For 16 sheets that contain gallium, the electron affinity, ionisation energy and band gap were calculated with HSE06@PBE in GPAW 26.7.0 and collected in the table below. The crystal structures had been relaxed beforehand with PBE+D3(BJ).

```
crystal                              form  electron affinity (eV)  ionisation energy (eV)  band gap (eV)
Ga3SeS2                      single layer                    3.46                   6.562            3.1
Ga4TeSe2S                        2 layers                    3.58                   5.635            2.1
Ga3InSe2S2                   single layer                    3.63                   6.444            2.8
GaS          turned 180°, S over a hollow                    3.63                   6.455            2.8
GaSe                 parallel, Se over Ga                    3.65                   5.871            2.2
Ga2Te2ICl                        2 layers                    3.79                   6.230            2.4
GaTe              turned 180°, Te over Ga                    3.84                   5.148            1.3
Ga2In2TeS3                   single layer                    3.96                   5.846            1.9
GaIn2Se3                     single layer                    3.97                   6.280            2.3
GaTeCl                           2 layers                    4.04                   6.979            2.9
GaIn3Se3S                    single layer                    4.11                   6.493            2.4
LiGaCl4                          3 layers                    4.17                   8.760            4.6
Li3AlGa2S6                       3 layers                    4.32                   7.371            3.1
GaIn2Se2S                        2 layers                    4.38                   6.113            1.7
GaAgBr4                      single layer                    4.41                   7.029            2.6
GaInSeS     turned 180°, Se over a hollow                    4.43                   6.272            1.9
```

The crystals with the larger band gap generally also had the higher ionisation energy. An exception was Ga4TeSe2S: its band gap of 2.1 eV was larger than the 1.7 eV of GaIn2Se2S, yet its ionisation energy, 5.635 eV, was lower than that of GaIn2Se2S, 6.113 eV. Another exception was found for GaSe and GaInSeS. Although GaSe had the larger band gap, at 2.2 eV compared with 1.9 eV for GaInSeS, its ionisation energy (5.871 eV) was lower than that of GaInSeS (6.272 eV).